## Calculated work function and density of states near the Fermi level for films that contain nitrogen

The values in the following table, the work function and density of states near the Fermi level of 12 films that contain nitrogen, were obtained from PBE calculations in CP2K. All structures had been relaxed with PBEsol before the properties were calculated with a different method.

| crystal | crystal structure | film | work function (eV) | DOS within 0.2 eV of the Fermi level (states/eV per atom) |
|---|---|---|---|---|
| ZrN(001) | rock salt | 18.2 Å | 2.316 | 0.308 |
| Zr5HfN6(010) | C2/m | 9.6 Å | 2.670 | 0.319 |
| Ti3CN2(001) | I4/mmm | 19.1 Å | 2.979 | 0.343 |
| YSc2N3(10-10) | P-3m1 | 8.5 Å | 3.614 | 0.368 |
| Zr2HfN3(001) | Immm | 19.3 Å | 2.783 | 0.377 |
| TiTa2Nb2N5(100) | C2/m | 10.4 Å | 3.380 | 0.427 |
| Ti2NbCN2(001) | Immm | 9.1 Å | 3.082 | 0.470 |
| HfNb2CN2(001) | Immm | 4.7 Å | 3.663 | 0.486 |
| ZrMoN2(11-20) | P-6m2 | 8.8 Å | 3.810 | 0.499 |
| ZrHfN2(11-20) | P-6m2 | 6.3 Å | 3.784 | 0.561 |
| Ti2Al2CN(010) | Imm2 | 4.2 Å | 3.737 | 0.647 |
| Ti2N(11-20) | R-3m | 4.5 Å | 3.192 | 1.061 |

The density of states near the Fermi level ranges from 0.308 states/eV per atom for ZrN(001) up to 1.061 states/eV per atom for Ti2N(11-20). Crystals with a larger work function tend to have a higher density of states near the Fermi level as well. One exception is YSc2N3(10-10), which has a larger work function than Ti2NbCN2(001) (3.614 eV against 3.082 eV) but a lower density of states near the Fermi level (0.368 states/eV per atom against 0.470 states/eV per atom).